Exercise on crystals of space group Cmm2 that contain lead: formation energy and lattice parameter a

We start from 8 crystals of space group Cmm2 that contain lead. For each of them the table gives the formation energy and lattice parameter a, calculated at the r2SCAN level with VASP.

| crystal | formation energy (eV/atom) | a (Å) |
|---|---|---|
| Zr3Ge2PbC2 | 0.042 | 6.90 |
| Si5Sn2Pb | 0.230 | 8.25 |
| Si5GePb2 | 0.266 | 8.16 |
| Mo3Ge2PbC2 | 0.666 | 5.97 |
| CdPb3Te2S2 | −0.509 | 8.58 |
| Si3Ge2PbC2 | 0.454 | 6.34 |
| Ta3Ge2PbC2 | 0.435 | 6.40 |
| Hf3Ge2PbC2 | 0.088 | 6.79 |

In most cases, the crystal with the higher formation energy has the smaller lattice parameter a. Compare Si5Sn2Pb with Zr3Ge2PbC2. Although Si5Sn2Pb has the higher formation energy of the two (0.230 eV/atom against 0.042 eV/atom), its lattice parameter a of 8.25 Å is larger than the 6.90 Å of Zr3Ge2PbC2.

If we take only the 5 crystals that contain carbon, we find a mean lattice parameter a of 6.48 Å, compared with 8.33 Å for all others. The lattice parameter a ranges from 5.97 Å for Mo3Ge2PbC2 to 8.58 Å for CdPb3Te2S2.